For 8 cadmium-doped crystals, we calculated the distance to the site's neighbours and change in volume per atom with r2SCAN in GPAW, and the results are listed in the table.

\begin{tabular}{lrrrr}
\hline
crystal & crystal structure & defect & mean distance to neighbours (Å) & change in volume (\%) \\
\hline
GaFe3 & Cu3Au type & Cd-doped, cell of 32 atoms & 2.65 & 1.61 \\
Ga2HgS4 & I-4 & Cd-doped, cell of 35 atoms & 2.54 & -0.14 \\
Al10WMo & P312 & Cd-doped, cell of 36 atoms & 2.83 & 1.28 \\
MgZn2Se3 & P3m1 & Cd-doped, cell of 24 atoms & 2.63 & 2.04 \\
AlGa2As3 & P6\_3mc & Cd-doped, cell of 36 atoms & 2.60 & 1.01 \\
Al3As2P & Imm2 & Cd-doped, cell of 30 atoms & 2.58 & 1.30 \\
InAu2Bi & P-6m2 & Cd-doped, cell of 32 atoms & 2.92 & -0.28 \\
AlGa3SbAs3 & Pm & Cd-doped, cell of 32 atoms & 2.64 & 0.98 \\
\hline
\end{tabular}

The largest change in volume per atom in the table belongs to Cd-doped MgZn2Se3, at 2.04 %, and the smallest to Cd-doped InAu2Bi, at −0.28 %. For this set of crystals, change in volume per atom and distance to the site's neighbours appear to be unrelated.